Computed volume per atom, minimum optical phonon frequency, band gap and density for crystals that contain oxygen

Calculations with HSE06+D3(BJ) in the unnamed code provided the volume per atom, minimum optical phonon frequency, band gap and density of 8 crystals that contain oxygen, which are listed in the table below.

```
crystal            volume per atom (Å³)  min. optical phonon at Γ (cm⁻¹)  band gap (eV)  density (g/cm³)
NiO2 (CdI2 type)                   9.68                           584.00           2.71              5.2
V2O5 (P2_1/m)                     11.13                            93.77           3.02              3.9
SO2 (Aea2)                        18.11                            58.62           4.33              2.0
In2O3 (Cmc2_1)                    12.11                            54.85           2.29              7.6
H4C9N2O (C2/m)                     9.77                            46.87           2.85              1.7
PH13C16O2 (P-1)                    9.55                            38.51           1.81              1.5
H3C8NOF2 (P2_1/c)                 10.46                            38.01           1.69              1.8
H3C8N2O2 (P2_1)                   10.89                            23.21           2.10              1.6
```

Among these crystals, NiO2 has the highest minimum optical phonon frequency, at 584.00 cm⁻¹, and H3C8N2O2 the lowest, at 23.21 cm⁻¹. Crystals with a higher minimum optical phonon frequency tend to have a higher density as well. The comparison of V2O5 with In2O3 departs from the trend: the minimum optical phonon frequency is 93.77 cm⁻¹ for V2O5 and 54.85 cm⁻¹ for In2O3, but the density is 3.9 g/cm³ and 7.6 g/cm³, so V2O5 has the lower value.